The rows hold 7 bismuth-doped crystals that contain oxygen. Their maximum atomic spin moment and gap between filled and empty levels are calculated values, obtained with HSE06@PBE in GPAW. The structures were relaxed beforehand with PBE.

```
crystal    crystal structure                      defect  max. spin moment of an atom (μB)  gap between filled and empty levels (eV)
SiO2                     R32  Bi-doped, cell of 27 atoms                              0.13                                     1.427
HfGeO4                P6_3mc  Bi-doped, cell of 36 atoms                              0.15                                     1.524
ZrO2                P4_2/nmc  Bi-doped, cell of 24 atoms                              0.16                                     0.912
ZrHfO4                 I-4m2  Bi-doped, cell of 30 atoms                              0.17                                     0.962
GeO2                P4_12_12  Bi-doped, cell of 24 atoms                              0.18                                     1.457
Si2N2O                Cmc2_1  Bi-doped, cell of 30 atoms                              0.18                                     1.188
MgHfAl2O6               Imm2  Bi-doped, cell of 40 atoms                              0.22                                     1.102
```

Across these rows, maximum atomic spin moment and gap between filled and empty levels vary without a clear pattern. The gap between filled and empty levels of Bi-doped HfGeO4 is the largest here, at 1.524 eV. That of Bi-doped ZrO2 is the smallest, at 0.912 eV.